Collected below are the maximum gap near the Fermi level and defect formation energy of 20 point defects in crystals that contain nitrogen, obtained from PBE calculations carried out with GPAW 26.7.0.

\begin{tabular}{lrrrr}
\hline
crystal & crystal structure & defect & max. gap near the Fermi level (eV) & defect formation energy (eV) \\
\hline
Al2InN3 & Cm & Al vacancy (site 2 of 4), cell of 35 atoms & 1.0 & 8.9 \\
Ge5SnN8 & Pm & Ge vacancy (site 1 of 5), cell of 27 atoms & 0.6 & 8.5 \\
AlBN2 & Cm & B vacancy (site 2 of 2), −0.5\% biaxial strain in the (001) plane, cell of 31 atoms & 1.5 & 7.7 \\
ScAlN2 & R-3m & Al vacancy, cell of 27 atoms & 1.2 & 7.6 \\
BN & wurtzite & B vacancy, +2.4\% biaxial strain in the (0001) plane, cell of 47 atoms & 4.6 & 7.5 \\
Hf3Si3N8 & R3 & Si vacancy, cell of 27 atoms & 2.3 & 7.2 \\
Si3N4 & P31c & N-on-Si antisite (site 2 of 2), cell of 28 atoms & 1.3 & 7.2 \\
Al5InN6 & Cm & Cu interstitial, cell of 37 atoms & 1.9 & 5.9 \\
Mg2SiSnN4 & I-4 & Mg vacancy (site 2 of 2), cell of 31 atoms & 0.8 & 5.3 \\
B2PN & Cm & N vacancy (site 1 of 3), cell of 23 atoms & 0.7 & 4.7 \\
ScAl2In3N6 & P3m1 & N vacancy (next to 1 In and 3 Sc), cell of 35 atoms & 0.7 & 2.9 \\
Si5GeN8 & R-3m & Ge-on-Si antisite (6-fold site), cell of 28 atoms & 2.2 & 2.7 \\
NiN2O6 & Pa-3 & N vacancy, cell of 35 atoms & 0.5 & 2.5 \\
Si3Ge3N8 & Imm2 & Ge-on-Si antisite (6-fold site), cell of 28 atoms & 2.1 & 2.5 \\
Si2GeN4 & Pm & Ge-on-Si antisite (site 1 of 4), cell of 28 atoms & 3.4 & 2.4 \\
Mg3Al2N4 & C2/c & Al-on-Mg antisite (6-fold site), cell of 36 atoms & 2.4 & 2.1 \\
InAlN2 & P3m1 & N vacancy (next to 1 Al and 3 In), cell of 35 atoms & 1.8 & 1.6 \\
ZnSiN2 & P3m1 & Zn-on-Si antisite, cell of 36 atoms & 1.0 & 1.5 \\
ZnGeAsN & P3m1 & N vacancy, cell of 35 atoms & 0.3 & 0.0 \\
Al3InN4 & P3m1 & Al-on-In antisite, cell of 32 atoms & 1.8 & -3.5 \\
\hline
\end{tabular}

Within this set, the Al vacancy in Al2InN3 shows the highest defect formation energy and the Al-on-In antisite in Al3InN4 the lowest. In this set, knowing the maximum gap near the Fermi level of a crystal says little about its defect formation energy. The defects are neutral, and their energies refer to atoms exchanged with the pure elements.